Here we compare 10 point defects in crystals that contain niobium by their maximum shift of a host atom and defect formation energy. Every value comes from a MACE-MPA-0 calculation in MACE 0.3.16.

| crystal | crystal structure | defect | max. shift of a host atom (Å) | defect formation energy (eV) |
|---|---|---|---|---|
| Li2TaNbO6 | R3 | Nb vacancy, cell of 39 atoms | 0.92 | 13.9 |
| Ti3NbO8 | Pmm2 | O vacancy (site 5 of 6), cell of 23 atoms | 0.23 | 5.8 |
| NbBO4 | I4_1/amd | O vacancy, cell of 35 atoms | 0.44 | 4.8 |
| Nb2CO | Imm2 | O vacancy, cell of 35 atoms | 0.06 | 4.7 |
| Sr2NbRuO6 | I4/m | O vacancy (4-fold site), cell of 29 atoms | 0.23 | 4.5 |
| ZrNbO4 | P-4m2 | O vacancy (4-fold site), −2.4% biaxial strain in the (001) plane, cell of 23 atoms | 0.33 | 4.3 |
| TaNbAl2N4O2 | P1 | N vacancy (site 1 of 4), cell of 29 atoms | 0.18 | 3.8 |
| Zr2TaNb5N5 | Pmm2 | Zr vacancy (5-fold site), cell of 25 atoms | 0.13 | 3.2 |
| Li16Nb2N8O | R-3 | Li interstitial, cell of 28 atoms | 0.19 | 1.0 |
| TaNbCo4 | F-43m | Nb-on-Ta antisite, cell of 24 atoms | 0.01 | 0.2 |

Where the maximum shift of a host atom is larger, the defect formation energy tends to be higher too. The trend does not hold for the Li interstitial in Li16Nb2N8O and the O vacancy in Nb2CO. The maximum shift of a host atom of the Li interstitial in Li16Nb2N8O (0.19 Å) exceeds that of the O vacancy in Nb2CO (0.06 Å), while the defect formation energy of the Li interstitial in Li16Nb2N8O (1.0 eV) is lower than the 4.7 eV of the O vacancy in Nb2CO. No crystal here has a maximum shift of a host atom above that of the Nb vacancy in Li2TaNbO6, 0.92 Å, and none falls below that of the Nb-on-Ta antisite in TaNbCo4, 0.01 Å.

The defect energies apply to neutral defects and count atoms as exchanged with the pure elements.